For 9 crystals that contain oxygen, density of states near the Fermi level, net spin moment per atom and degree of spin polarisation near the Fermi level were calculated with VASP at the LDA+U level, and the results are collected below. Before these calculations, all structures were relaxed with PBE.

```
crystal     structure  DOS within 0.2 eV of the Fermi level (states/eV per atom)  net moment per atom (μB)  degree of spin polarisation (%)
FeO         NiAs type                                                        0.5                     2.000                            99.87
FeO          P4_2/mmc                                                        0.1                     1.994                            51.38
V2O3             R-3c                                                        0.0                     0.800                           100.00
La2FeCoO6      P4/mmm                                                        0.2                     0.570                            26.27
La2TiFeO6      P4/mmm                                                        0.2                     0.409                            75.06
BaSrCrBiO6      F-43m                                                        0.6                     0.114                            81.41
AlRuBi2O6        I4/m                                                        0.5                     0.105                            71.83
Sc2AlRuO6        I4/m                                                        0.5                     0.101                            78.47
La2AlRuO6        I4/m                                                        0.5                     0.101                            74.12
```

For degree of spin polarisation near the Fermi level, the range runs from 26.27 % for La2FeCoO6 up to 100.00 % for V2O3. As far as this table goes, knowing the net spin moment per atom says little about the degree of spin polarisation near the Fermi level. Similar net spin moments per atom do not mean similar degrees of spin polarisation near the Fermi level, as FeO (NiAs type) and FeO (P4_2/mmc) show with 2.000 μB and 1.994 μB against 99.87 % and 51.38 %. From calculations of this kind alone, it cannot be said whether every one of these crystals can be made. Some exist only on paper.